This table covers 16 films that contain silicon. It shows the surface energy and electron affinity of each. The values were computed with r2SCAN, using GPAW 26.7.0.

| crystal | crystal structure | film | surface energy (J/m²) | electron affinity (eV) |
|---|---|---|---|---|
| Ba2Si(111) | antifluorite | 13.9 Å | 0.345 | 1.555 |
| CdSiTeC(11-20) | R3m | 7.8 Å | 0.450 | 4.317 |
| MgSiAs2(110) | I-42d | 8.4 Å | 0.734 | 4.260 |
| Si3Ge4C(11-20) | P3m1 | 7.5 Å | 0.762 | 4.575 |
| ZnSiP2(110) | I-42d | 3.8 Å | 0.781 | 4.303 |
| Si2GeSnC2(100) | I-4m2 | 3.5 Å | 0.895 | 3.581 |
| Mg2Si(110) | antifluorite | 11.2 Å | 0.921 | 3.446 |
| BeSiAs2(110) | I-42d | 11.3 Å | 0.995 | 4.737 |
| SnSiO4(010) | Cmmm | 9.7 Å | 1.502 | 5.231 |
| HfSiO4(010) | Cmmm | 9.8 Å | 1.641 | 5.328 |
| SiGeO4(001) | P2/c | 7.0 Å | 1.780 | 3.930 |
| HfSiC2(11-20) | R3m | 4.9 Å | 1.915 | 3.548 |
| Si2N2O(110) | Cmc2_1 | 14.2 Å | 2.018 | 2.548 |
| TiSiC2(11-20) | P3m1 | 8.1 Å | 2.030 | 3.190 |
| SiO2(001) | P4_12_12 | 8.9 Å | 2.170 | 3.948 |
| VCoSi(110) | half-Heusler | 11.4 Å | 2.933 | 4.430 |

The electron affinity ranges from 1.555 eV to 5.328 eV. The low end is Ba2Si(111). The high end is HfSiO4(010). The surface energy and the electron affinity seem unrelated in this set.